**Crystals of three elements: elastic constant C33 and elastic constant C11**

Below you'll find 7 crystals of three elements with their elastic constant C33 and elastic constant C11. These are calculated values. The method was PET-MAD-S 1.6, run in UPET. Unlike the other columns, the mean atomic mass is fixed by the formula.

| crystal | C33 (GPa) | C11 (GPa) | mean atomic mass (u) |
|---|---|---|---|
| Zr4Ge3Sn (P3m1) | 183 | 100 | 87.7 |
| NbVN2 (P3m1) | 345 | 275 | 43.0 |
| TiVC (R3m) | 274 | 332 | 36.9 |
| ZrSiN2 (P4/mmm) | 382 | 350 | 36.8 |
| Zr5SiN8 (R-3m) | 321 | 386 | 42.6 |
| TiWC (R3m) | 411 | 404 | 81.2 |
| Ta2WN3 (P-6m2) | 622 | 513 | 98.0 |

For elastic constant C33, Ta2WN3 is at the top with 622 GPa. Zr4Ge3Sn is at the bottom with 183 GPa. Crystals with a higher elastic constant C33 mostly have a higher elastic constant C11 as well. It is a tendency, not a strict rule. Against this, NbVN2 has a higher elastic constant C33 than TiVC (345 GPa against 274 GPa). Its elastic constant C11, 275 GPa, is lower than that of TiVC, 332 GPa. The mean elastic constant C33 is 418 GPa for the 4 crystals that contain nitrogen. It is 289 GPa for all others.